Crystals of three elements and their shear modulus and formation energy

What follows is a table of 8 crystals of three elements with their shear modulus and formation energy. None of the values is measured. All were calculated at the PBEsol level using Quantum ESPRESSO 7.5.

| crystal | shear modulus (GPa) | formation energy (eV/atom) |
|---|---|---|
| ZnAlCo (half-Heusler) | 35 | 0.0192 |
| In3AsP2 (I-4m2) | 30 | -0.1989 |
| La3InC (Pm-3m) | 37 | -0.3159 |
| LaAlSi (I4_1md) | 59 | -0.7077 |
| Tl2BrCl (P4/mmm) | 11 | -0.9282 |
| KAgBr2 (P4/mmm) | 10 | -1.0224 |
| InHO2 (Pmn2_1) | 67 | -1.5057 |
| Ba4Se3O (Pm-3m) | 25 | -1.9920 |

The highest formation energy in the table belongs to ZnAlCo, at 0.0192 eV/atom, and the lowest to Ba4Se3O, at -1.9920 eV/atom. In this set, the formation energy does not follow the shear modulus in any recognisable way.